Data brief: band gap and minimum optical phonon frequency of crystals of space group Amm2

For each of 13 crystals of space group Amm2, the table gives the band gap and minimum optical phonon frequency as calculated with PBE in the unnamed code.

\begin{tabular}{lrr}
\hline
crystal & band gap (eV) & min. optical phonon at Γ (cm⁻¹) \\
\hline
BaSrZr2O6 & 3.270 & -28 \\
CaTi2PbSeO5 & 1.164 & 42 \\
VGe2SbO6 & 1.581 & -163 \\
Mg3CdSeS3 & 1.927 & 50 \\
VPb2SbO6 & 1.481 & -79 \\
TaNb2BiO10 & 1.197 & 48 \\
Ba2ZrTiO6 & 2.842 & 81 \\
TiTaNb5Ru7 & 0.000 & -99 \\
LiYZr2O6 & 3.510 & -184 \\
Si5Sn & 0.000 & 38 \\
Ba2VSbO6 & 2.843 & -125 \\
CaBe3O4 & 3.792 & -82 \\
VSn2SbO6 & 1.289 & -123 \\
\hline
\end{tabular}

The highest minimum optical phonon frequency belongs to Ba2ZrTiO6 and the lowest minimum optical phonon frequency to LiYZr2O6. The data show no evident relation between the band gap and the minimum optical phonon frequency. Averaged over the 4 crystals that contain vanadium, the minimum optical phonon frequency is -122 cm⁻¹. The remaining crystals average -15 cm⁻¹. Any negative phonon frequency below represents an imaginary mode. A structure with such a mode is not stable in its present form.